Crystals of space group P-43m, Young's modulus and minimum optical phonon frequency

Below are Young's modulus and minimum optical phonon frequency of 7 crystals of space group P-43m, calculated with LDA using CP2K 2026.2.

| crystal | Young's modulus (GPa) | min. optical phonon at Γ (cm⁻¹) |
|---|---|---|
| Si3SnC4 | 389.60 | 232.9 |
| Ge7C | 148.78 | 88.9 |
| Si3Ge5 | 145.15 | 89.5 |
| Si7Sn | 142.23 | 97.3 |
| SiGe7 | 137.26 | 77.9 |
| Si3Sn5 | 94.62 | 56.4 |
| Rb4TiSe4 | 22.30 | 27.7 |

Crystals with a higher Young's modulus mostly have a higher minimum optical phonon frequency too. Ge7C breaks the pattern relative to Si7Sn, with a higher Young's modulus (148.78 GPa vs 142.23 GPa) but a lower minimum optical phonon frequency (88.9 cm⁻¹ vs 97.3 cm⁻¹). For the 3 entries that contain tin, the minimum optical phonon frequency averages 128.9 cm⁻¹. The remaining ones average 71.0 cm⁻¹. Si3SnC4 has the highest minimum optical phonon frequency (232.9 cm⁻¹), Rb4TiSe4 the lowest (27.7 cm⁻¹).